**Films that contain molybdenum: calculated work function and density of states near the Fermi level**

The table lists 12 films that contain molybdenum with their work function and density of states near the Fermi level, calculated with optB88-vdW in CP2K. The structures used here had first been relaxed with PBEsol.

| crystal | crystal structure | film | work function (eV) | DOS within 0.2 eV of the Fermi level (states/eV per atom) |
|---|---|---|---|---|
| Pt2Mo(001) | Immm | 8.3 Å | 5.66 | 0.9 |
| W3Mo2(010) | Fmmm | 6.7 Å | 4.95 | 0.9 |
| Ta2W3Mo(010) | Cmm2 | 4.5 Å | 4.83 | 1.1 |
| RuMoN2(11-20) | P6_3/mmc | 4.3 Å | 4.69 | 0.8 |
| W3Mo4(110) | C2/m | 8.6 Å | 4.60 | 0.9 |
| WMoSi4(110) | P4/mmm | 4.5 Å | 4.59 | 0.7 |
| MoSiGe(110) | I4mm | 4.6 Å | 4.52 | 0.7 |
| W2MoSi6(110) | I4/mmm | 6.8 Å | 4.47 | 0.7 |
| TiAl4Mo(001) | C2/m | 18.1 Å | 4.44 | 0.5 |
| VMoN2(11-20) | P-6m2 | 5.6 Å | 4.34 | 0.6 |
| TiMoN(100) | Imma | 8.3 Å | 3.72 | 0.7 |
| BaMo3Te3(0001) | – | 11 Å, Ba at the surface | 3.51 | 0.6 |

A larger work function tends to go with a higher density of states near the Fermi level in this table. For Pt2Mo(001) and Ta2W3Mo(010), the work function is 5.66 eV and 4.83 eV, and the density of states near the Fermi level is 0.9 states/eV per atom and 1.1 states/eV per atom. Here the crystal with the larger work function has the lower density of states near the Fermi level, against the tendency. TiAl4Mo(001) and TiMoN(100) also do not follow the rule. Judged by work function, TiAl4Mo(001) ranks above TiMoN(100) (4.44 eV against 3.72 eV), whereas its density of states near the Fermi level is lower than that of TiMoN(100), at 0.5 states/eV per atom compared with 0.7 states/eV per atom. Pt2Mo(001) has the largest work function in the table, 5.66 eV, and BaMo3Te3(0001) the smallest, 3.51 eV.